# Calculated outward shift of the neighbours and maximum shift of a host atom for point defects in crystals that contain tin

This table collects calculated values for 9 point defects in crystals that contain tin. The properties shown are outward shift of the neighbours and maximum shift of a host atom, and every value comes from PBEsol calculations in VASP.

\begin{tabular}{lrrrr}
\hline
crystal & crystal structure & defect & mean outward shift of neighbours (Å) & max. shift of a host atom (Å) \\
\hline
SnPbTe2 & P4/nmm & Pb-on-Te antisite (next to 5 Pb and 1 Sn), cell of 32 atoms & -0.031 & 0.09 \\
ScAuSn & half-Heusler & Sn-on-Au antisite, cell of 24 atoms & 0.126 & 0.13 \\
Cu2AuSn3 & P6\_3/mmc & Au vacancy, cell of 35 atoms & -0.132 & 0.16 \\
Si2Sn & Pm & Si vacancy (site 3 of 8), cell of 23 atoms & -0.288 & 0.45 \\
Cu2HgSnSe4 & I-42m & Se-on-Sn antisite, cell of 32 atoms & 0.023 & 0.11 \\
GeSn3O8 & R-3 & O vacancy (next to 1 Ge and 2 Sn), cell of 23 atoms & -0.046 & 0.42 \\
Ca3SnH2 & Cmcm & Ca vacancy (4-fold site), cell of 23 atoms & 0.134 & 0.15 \\
SrSnO3 & Imma & Sr vacancy, cell of 29 atoms & 0.266 & 0.30 \\
SnPbSe2 & P4/mmm & Se-on-Pb antisite, cell of 32 atoms & -0.073 & 0.07 \\
\hline
\end{tabular}

It is natural to ask whether the maximum shift of a host atom and the outward shift of the neighbours are linked. For the crystals in this table, there is no clear sign that they are.